### Calculated band gap and elastic constant C44 of crystals that contain bismuth

The 11 crystals that contain bismuth in the table below were treated with r2SCAN in the unnamed code, and their calculated band gap and elastic constant C44 are listed.

| crystal | structure | band gap (eV) | C44 (GPa) |
|---|---|---|---|
| LiIn2BiS2 | I-4m2 | 0.0 | 21.2 |
| ScBi | rock salt | 0.0 | 26.4 |
| Li2NbBiO6 | R-3 | 1.9 | 98.9 |
| YPdBi | half-Heusler | 0.2 | 43.4 |
| Gd4BiSbO4 | P4/mmm | 0.0 | 23.8 |
| LiBiTe2 | R-3m | 1.4 | 16.6 |
| Sr2FeBiO6 | Fm-3m | 0.0 | 78.1 |
| ThBiTe | P4/nmm | 0.0 | 30.4 |
| Ga3BiAs2 | I-4m2 | 0.0 | 43.9 |
| Ca4BiSbO | I4mm | 1.3 | 30.3 |
| NaBiO3 | R3c | 0.8 | 75.2 |

The data show no consistent trend linking the elastic constant C44 to the band gap.